# Calculated density of states near the Fermi level and mean nearest-neighbour distance for crystals that contain gallium

The table below lists density of states near the Fermi level and mean nearest-neighbour distance for 10 crystals that contain gallium. All values were calculated with PBEsol in VASP.

```json
[
  {"crystal": "TiGa", "structure": "P4/nmm", "DOS within 0.2 eV of the Fermi level (states/eV per atom)": 0.90, "mean nearest-neighbour distance (Å)": 2.8083},
  {"crystal": "ZrGa", "structure": "Pnma", "DOS within 0.2 eV of the Fermi level (states/eV per atom)": 0.56, "mean nearest-neighbour distance (Å)": 2.6530},
  {"crystal": "GaInP2", "structure": "R-3m", "DOS within 0.2 eV of the Fermi level (states/eV per atom)": 0.53, "mean nearest-neighbour distance (Å)": 2.5992},
  {"crystal": "Li3Ga2Ag3", "structure": "P-6m2", "DOS within 0.2 eV of the Fermi level (states/eV per atom)": 0.34, "mean nearest-neighbour distance (Å)": 2.7652},
  {"crystal": "Cs2LiGaI6", "structure": "P4/mmm", "DOS within 0.2 eV of the Fermi level (states/eV per atom)": 0.24, "mean nearest-neighbour distance (Å)": 3.0253},
  {"crystal": "SrGa4", "structure": "I4/mmm", "DOS within 0.2 eV of the Fermi level (states/eV per atom)": 0.21, "mean nearest-neighbour distance (Å)": 2.7117},
  {"crystal": "GaBSbN", "structure": "P3m1", "DOS within 0.2 eV of the Fermi level (states/eV per atom)": 0.14, "mean nearest-neighbour distance (Å)": 1.8557},
  {"crystal": "GaIn2As2N", "structure": "P3m1", "DOS within 0.2 eV of the Fermi level (states/eV per atom)": 0.11, "mean nearest-neighbour distance (Å)": 2.2908},
  {"crystal": "Sr2VGaN4", "structure": "P4mm", "DOS within 0.2 eV of the Fermi level (states/eV per atom)": 0.09, "mean nearest-neighbour distance (Å)": 2.0285},
  {"crystal": "Sr2VGaO6", "structure": "P4/mmm", "DOS within 0.2 eV of the Fermi level (states/eV per atom)": 0.09, "mean nearest-neighbour distance (Å)": 2.0344}
]
```

The mean nearest-neighbour distance of Cs2LiGaI6 is the largest in the set (3.0253 Å). The mean nearest-neighbour distance of GaBSbN is the smallest (1.8557 Å). In most cases, a higher density of states near the Fermi level goes with a larger mean nearest-neighbour distance. ZrGa and Cs2LiGaI6 do not fit. With 0.56 states/eV per atom against 0.24 states/eV per atom, ZrGa has the higher density of states near the Fermi level. Its mean nearest-neighbour distance, 2.6530 Å, is nonetheless smaller than that of Cs2LiGaI6, 3.0253 Å.